Calculated minimum direct gap, electron affinity and ionisation energy of films that contain oxygen

The table lists the minimum direct gap, electron affinity and ionisation energy of 6 films that contain oxygen, all calculated with PBE in VASP 6.6.1. Before these calculations, all structures had been relaxed with PBEsol.

| crystal | crystal structure | film | minimum direct gap (eV) | electron affinity (eV) | ionisation energy (eV) |
|---|---|---|---|---|---|
| AuBiO3(010) | Ama2 | 19.8 Å | 0.91 | 4.63 | 5.355 |
| HfSO(001) | P2_13 | 5.6 Å | 2.74 | 3.05 | 5.690 |
| KLaC2O6(100) | Pmn2_1 | 10.2 Å | 3.53 | 2.32 | 5.840 |
| Si2N2O(010) | Cmc2_1 | 11.0 Å | 3.28 | 3.42 | 6.569 |
| CdSnO3(001) | C2/m | 14.1 Å | 1.00 | 5.97 | 6.906 |
| NbGaO4(010) | Cmmm | 13.4 Å | 1.92 | 5.26 | 7.184 |

Where the electron affinity was larger, the minimum direct gap was usually smaller. The tendency did not hold for Si2N2O(010) and HfSO(001). Si2N2O(010) had an electron affinity of 3.42 eV and a minimum direct gap of 3.28 eV, while HfSO(001) had 3.05 eV and 2.74 eV, so the larger electron affinity came with the larger minimum direct gap.